## Calculated maximum zone-centre phonon frequency without LO shift and Fermi velocity of crystals that contain silicon

The table below lists the maximum zone-centre phonon frequency without LO shift and Fermi velocity of 9 crystals that contain silicon. All values were calculated with PBE in VASP.

| crystal | structure | max. phonon at Γ, no LO shift (cm⁻¹) | mean Fermi velocity (×10⁵ m/s) |
|---|---|---|---|
| GaAgSi | half-Heusler | 208 | 9.2 |
| Si2GeC | P3m1 | 696 | 4.9 |
| WSi | WC type | 394 | 4.9 |
| SiPb3 | P3m1 | 245 | 4.8 |
| NiRuSi2 | P4/mmm | 428 | 4.6 |
| YSi | Cmcm | 334 | 4.3 |
| ZnSiSb2 | P3m1 | 340 | 3.9 |
| CoSi | Pmmn | 385 | 2.9 |
| Mn2FeSi | Heusler | 355 | 2.1 |

Of the crystals in the table, GaAgSi has the highest Fermi velocity, at 9.2 ×10⁵ m/s, and Mn2FeSi has the lowest, at 2.1 ×10⁵ m/s. Knowing the Fermi velocity of a crystal in this set says little about its maximum zone-centre phonon frequency without LO shift.